Here are density, minimum direct gap and lattice parameter a for 7 crystals of space group I4_1/a. None of these are measured. They were calculated with WC in SIESTA. The mean atomic mass does not depend on the method. It follows from the formula.

| crystal | density (g/cm³) | minimum direct gap (eV) | a (Å) | mean atomic mass (u) |
|---|---|---|---|---|
| BaMoO4 | 5.04 | 3.86 | 5.556 | 49.5 |
| WPbO4 | 8.39 | 3.19 | 5.476 | 75.8 |
| BiAsO4 | 7.46 | 2.67 | 5.135 | 58.0 |
| Li4HN | 1.21 | 2.27 | 4.860 | 7.1 |
| AgReO4 | 7.32 | 1.98 | 5.312 | 59.7 |
| Li4AsH | 1.91 | 1.34 | 5.346 | 17.3 |
| MgCu2O4 | 5.29 | 0.58 | 5.387 | 30.8 |

Sort the crystals by mean atomic mass. The density then mostly rises along the list. So a higher mean atomic mass tends to go with a higher density. BaMoO4 and MgCu2O4 are one exception. The mean atomic mass of BaMoO4 is higher (49.5 u against 30.8 u). But its density is lower (5.04 g/cm³ against 5.29 g/cm³).

The volume per atom of BaMoO4 is 16.34 Å³. For MgCu2O4 it is 9.66 Å³. This is why BaMoO4 is the less dense crystal, even with the heavier atoms. Density depends only on mass and volume per atom. The highest density in the table belongs to WPbO4. The lowest belongs to Li4HN.